Collected here are the minimum direct gap and effective hole mass of 14 single layers. None of the values is taken from experiment, since each was obtained in a WC calculation with FLEUR MaX-R8.1. The crystal structures were taken from an earlier relaxation with PBE.

\begin{tabular}{lrr}
\hline
crystal & minimum direct gap (eV) & hole mass (mₑ) \\
\hline
InI & 2.075 & 0.282 \\
Ga2SeS & 2.065 & 2.852 \\
CdF2 & 3.824 & 2.882 \\
SnI2 & 2.356 & 1.012 \\
WSe2 & 1.547 & 0.438 \\
InCl & 2.729 & 0.679 \\
AuCl & 2.216 & 0.548 \\
InBr & 2.352 & 0.480 \\
CdI2 & 2.591 & 0.757 \\
GeTe & 0.911 & 0.151 \\
HfSe2 & 1.433 & 0.174 \\
GeI2 & 2.495 & 0.884 \\
MoSe2 & 1.452 & 0.637 \\
HfO2 & 4.952 & 1.679 \\
\hline
\end{tabular}

Of all the crystals listed, CdF2 shows the largest effective hole mass (2.882 mₑ) and GeTe the smallest (0.151 mₑ). Crystals with a larger effective hole mass tend to have a larger minimum direct gap as well, although the trend is not strict. An exception to the trend appears when Ga2SeS is compared with InCl. The effective hole mass of Ga2SeS, 2.852 mₑ, is larger than that of InCl, 0.679 mₑ, and still its minimum direct gap is smaller, 2.065 eV against 2.729 eV.